## Table of band gap and maximum atomic spin moment for crystals that contain rubidium

In this round I calculated band gap and maximum atomic spin moment for 10 crystals that contain rubidium using CP2K with PBE, and I list the values here. For the structures I used geometries previously relaxed with PBEsol. The column of mean atomic mass is derived from the formula of each crystal rather than calculated.

```
crystal,mean atomic mass (u),band gap (eV),max. spin moment of an atom (μB)
RbMnF3 (cubic perovskite),39.5,3.0,4.84
Rb2MnTe2 (Ibam),96.2,1.0,4.82
Rb3FeF6 (I4/mmm),42.6,1.3,4.35
RbZr2FeO6 (Amm2),42.0,0.8,4.09
Rb3MnF6 (I4/mmm),42.5,1.2,3.85
Rb2KVF6 (Fm-3m),37.5,0.0,2.05
Rb2OsBr3Cl3 (Fmm2),78.6,0.0,1.47
Rb2NiO2 (I4/mmm),52.3,1.1,1.13
Rb3TiF6 (I4/mmm),41.8,0.0,1.03
RbV2O5 (Pmmn),33.4,0.5,0.61
```

Although RbMnF3 (4.84 μB) and Rb2MnTe2 (4.82 μB) are nearly equal in maximum atomic spin moment, they differ clearly in band gap, with 3.0 eV and 1.0 eV respectively. Broadly, a crystal with a larger maximum atomic spin moment also has a larger band gap in these results. The trend fails for Rb2MnTe2 and Rb3MnF6. Rb2MnTe2 leads in maximum atomic spin moment, 4.82 μB to 3.85 μB, and yet its band gap of 1.0 eV is smaller than the 1.2 eV of Rb3MnF6. Among the crystals that contain manganese, 3 in all, the band gap averages 1.7 eV, against 0.5 eV for the others.